For 12 crystals of space group P3m1, the density, formation energy and mean nearest-neighbour distance were calculated with PBEsol, using GPAW. The results are given in the table below.

```
crystal     density (g/cm³)  formation energy (eV/atom)  mean nearest-neighbour distance (Å)
Y4AlGaAs6               4.3                      −0.702                                 2.63
In2Ni2Cu                8.8                      −0.081                                 2.48
V2GeSn                  6.5                       0.314                                 2.52
Ni4Ag5Sn3              10.0                       0.015                                 2.62
CdHgO2                  8.5                      −0.628                                 2.21
Mg2Zn3HgS6              4.1                      −0.901                                 2.37
CdCuS2                  4.9                      −0.339                                 2.32
TiAlN2                  3.8                      −1.385                                 1.93
Mn2HgS3                 5.0                      −0.284                                 2.42
ZrTaC2                 10.5                      −0.844                                 2.26
AlIn3As3P               5.0                      −0.251                                 2.53
Cu5Au4Sn3              12.4                       0.014                                 2.70
```

The highest formation energy in the table belongs to V2GeSn, at 0.314 eV/atom, and the lowest to TiAlN2, at −1.385 eV/atom. In most cases, the crystals with a higher formation energy are also those with a larger mean nearest-neighbour distance.

An exception is found in In2Ni2Cu and Y4AlGaAs6: although the formation energy of In2Ni2Cu is higher (−0.081 eV/atom against −0.702 eV/atom), its mean nearest-neighbour distance is smaller than that of Y4AlGaAs6 (2.48 Å against 2.63 Å). The tendency is also not followed by CdHgO2 relative to Mg2Zn3HgS6. At −0.628 eV/atom, the formation energy of CdHgO2 is higher than that of Mg2Zn3HgS6 (−0.901 eV/atom), whereas the mean nearest-neighbour distance of CdHgO2, at 2.21 Å, is smaller than that of Mg2Zn3HgS6, at 2.37 Å. Averaged over the 3 crystals that contain tin, the formation energy is 0.114 eV/atom. For the remaining crystals the mean is −0.602 eV/atom.